**A table of mean nearest-neighbour distance, electron affinity and ionisation energy for films that contain lanthanum**

Here we look at 7 films that contain lanthanum. Their mean nearest-neighbour distance, electron affinity and ionisation energy, given in the table, come from calculations with PBE carried out in SIESTA.

```
crystal           crystal structure                    film  mean nearest-neighbour distance (Å)  electron affinity (eV)  ionisation energy (eV)
LaNbSi2O8(100)                I-4m2                   3.4 Å                                1.746                   5.466                   6.583
La2Si3N4O3(100)             P-42_1m                   3.9 Å                                1.819                   1.694                   4.414
LaYCu2O4(11-20)                   –   8 Å, Y at the surface                                1.936                   2.041                   4.339
LaAlCu2O4(11-20)                  –  8 Å, Al at the surface                                1.938                   3.297                   5.408
LaCuO2(11-20)                     –  8 Å, La at the surface                                1.944                   1.286                   3.579
LaInCu2O4(11-20)                  –  8 Å, In at the surface                                1.944                   3.795                   5.061
Ba2LaTaO6(010)                 C2/m                   9.1 Å                                2.171                   2.387                   4.657
```

The electron affinity ranges from 1.286 eV for LaCuO2(11-20) up to 5.466 eV for LaNbSi2O8(100). As a rule, though not without exceptions, a larger electron affinity goes together with a higher ionisation energy in this table. A case that runs against it is LaYCu2O4(11-20), whose electron affinity of 2.041 eV exceeds the 1.694 eV of La2Si3N4O3(100), while its ionisation energy of 4.339 eV is lower than the value for La2Si3N4O3(100), 4.414 eV.